Table of calculated maximum atomic spin moment and gap between filled and empty levels for point defects in crystals that contain silicon

This section reports calculated maximum atomic spin moment and gap between filled and empty levels for 10 point defects in crystals that contain silicon. All values were obtained with PBEsol as implemented in GPAW. Prior to these calculations, all structures were relaxed with r2SCAN.

| crystal | crystal structure | defect | max. spin moment of an atom (μB) | gap between filled and empty levels (eV) |
|---|---|---|---|---|
| SiO2 | C2 | 12.5% N | 0.29 | 0.36 |
| TiSiC2 | R3m | As-doped, cell of 48 atoms | 0.11 | 0.00 |
| SnSiO4 | Cmmm | 6.25% N | 0.32 | 0.93 |
| Si5GeN8 | Pm | Si vacancy (site 2 of 5), cell of 27 atoms | 0.37 | 0.00 |
| MgCu2SiS4 | Pmn2_1 | Cl-doped, cell of 32 atoms | 0.23 | 0.37 |
| SiC | Cm | Sb-doped, cell of 32 atoms | 0.10 | 0.12 |
| SiGe5N8 | I-4 | 6.25% O | 0.20 | 0.00 |
| ZnSiO3 | R-3 | Au-doped, cell of 40 atoms | 0.49 | 0.00 |
| In2Si2O7 | C2/m | As-doped, cell of 44 atoms | 0.28 | 0.58 |
| MgSiO3 | Cmcm | 25% Bi | 0.28 | 0.35 |

No crystal in the table exceeds the maximum atomic spin moment of Au-doped ZnSiO3, which is 0.49 μB, and none falls below that of Sb-doped SiC, which is 0.10 μB. No clear relation between the gap between filled and empty levels and the maximum atomic spin moment can be seen in this table. Averaged over the 5 crystals that contain oxygen, the maximum atomic spin moment is 0.33 μB. For the others, the average is 0.20 μB.